You'll find 12 crystals of space group P-3m1 listed below together with their band gap, density and volume per atom, each calculated with AM05 using SIESTA.

| crystal | band gap (eV) | density (g/cm³) | volume per atom (Å³) |
|---|---|---|---|
| Sb2O3 | 0.281 | 6.78 | 14.278 |
| CsNaSeO4 | 3.076 | 3.82 | 18.552 |
| SrZn2P2 | 0.829 | 4.65 | 20.032 |
| Pd2Pt | 0.000 | 15.57 | 14.505 |
| LiYCu2P2 | 0.000 | 5.46 | 14.442 |
| Mg2ZnS3 | 1.629 | 3.40 | 17.119 |
| Sc3AuPt2 | 0.000 | 11.21 | 17.828 |
| SiGe | 0.500 | 3.87 | 21.598 |
| BaMg2Bi2 | 0.583 | 5.93 | 33.816 |
| Cu3Pt2 | 0.000 | 13.11 | 14.709 |
| BaSr2Zr3O9 | 3.148 | 5.64 | 14.325 |
| Pb3Te2Se | 0.658 | 8.18 | 32.351 |

If you compare two crystals, the one with the larger band gap usually has the lower density. The trend breaks down for Pb3Te2Se and LiYCu2P2. Although Pb3Te2Se has the larger band gap of the two (0.658 eV and 0.000 eV), its density is higher than that of LiYCu2P2 (8.18 g/cm³ and 5.46 g/cm³). BaSr2Zr3O9 is another exception: its band gap is larger than that of SiGe (3.148 eV against 0.500 eV), yet its density is higher (5.64 g/cm³ against 3.87 g/cm³). With AM05, calculated band gaps usually fall short of the measured ones.